Maximum atomic spin moment and distance to the site's neighbours across point defects in crystals that contain manganese

The maximum atomic spin moment and distance to the site's neighbours in this table came from LDA calculations run in Quantum ESPRESSO 7.5, one for each of the 7 point defects in crystals that contain manganese.

```
crystal     crystal structure                      defect  max. spin moment of an atom (μB)  mean distance to neighbours (Å)
Li2MnO3                  C2/m  Pt-doped, cell of 36 atoms                              2.58                             2.09
MnZnS2                 P4/mmm  Fe-doped, cell of 32 atoms                              3.60                             2.41
Mn2Al2GePb               P4mm                    12.5% Mo                              1.99                             2.73
TiMnIn2O6               P-6m2  Pb-doped, cell of 30 atoms                              2.81                             2.49
Sr2MnO4                I4/mmm  Cr-doped, cell of 28 atoms                              2.14                             1.88
Na6MnTe4               P6_3mc                    12.5% Sb                              3.91                             2.55
MnTe                NiAs type  As-doped, cell of 32 atoms                              2.64                             2.48
```

We looked for a link between distance to the site's neighbours and maximum atomic spin moment and, for these crystals, did not find a clear one.